# Table of mean nearest-neighbour distance, Debye temperature, Young's modulus and minimum optical phonon frequency for crystals of three elements

This entry holds the mean nearest-neighbour distance, Debye temperature, Young's modulus and minimum optical phonon frequency of 10 crystals of three elements, as calculated with PET-MAD-S 1.6 in UPET.

| crystal | structure | mean nearest-neighbour distance (Å) | elastic Debye temperature (K) | Young's modulus (GPa) | min. optical phonon at Γ (cm⁻¹) |
|---|---|---|---|---|---|
| KSbSe2 | P2/c | 2.7566 | 130.8 | 16.75 | 24.0 |
| Cs2HF | R-3m | 3.0547 | 158.5 | 22.22 | 45.6 |
| RbNaF2 | P4/mmm | 2.6486 | 297.2 | 47.18 | -131.4 |
| KScTe2 | R-3m | 3.0917 | 241.2 | 54.04 | 99.4 |
| ZrWTe4 | Pc | 2.7765 | 181.3 | 57.23 | 27.2 |
| Al3InAs4 | P-43m | 2.4886 | 329.7 | 89.31 | 73.5 |
| Zr2TiN | P6_3/mmc | 2.4807 | 441.1 | 176.16 | 50.4 |
| AlCuO2 | P6_3/mmc | 1.8693 | 657.5 | 237.75 | 84.3 |
| W2TeO9 | Cmmm | 1.8989 | 594.7 | 285.64 | -248.7 |
| Zr4Hf3N7 | Immm | 2.2595 | 525.5 | 326.65 | 75.2 |

The highest Debye temperature in the table belongs to AlCuO2 (657.5 K), the lowest to KSbSe2 (130.8 K). Crystals with a higher Young's modulus tend to have a higher Debye temperature as well, though not in every case.

The tendency does not hold for ZrWTe4 and RbNaF2. Although ZrWTe4 has the higher Young's modulus, 57.23 GPa compared with 47.18 GPa, its Debye temperature of 181.3 K is lower than the 297.2 K of RbNaF2. Comparing Zr4Hf3N7 with AlCuO2 gives one more exception. The Debye temperature of Zr4Hf3N7 is lower than that of AlCuO2 (525.5 K and 657.5 K), even though Zr4Hf3N7 has the higher Young's modulus (326.65 GPa and 237.75 GPa).

In the phonon table, a negative frequency stands for an imaginary one. An imaginary frequency means that the structure is not stable in this form.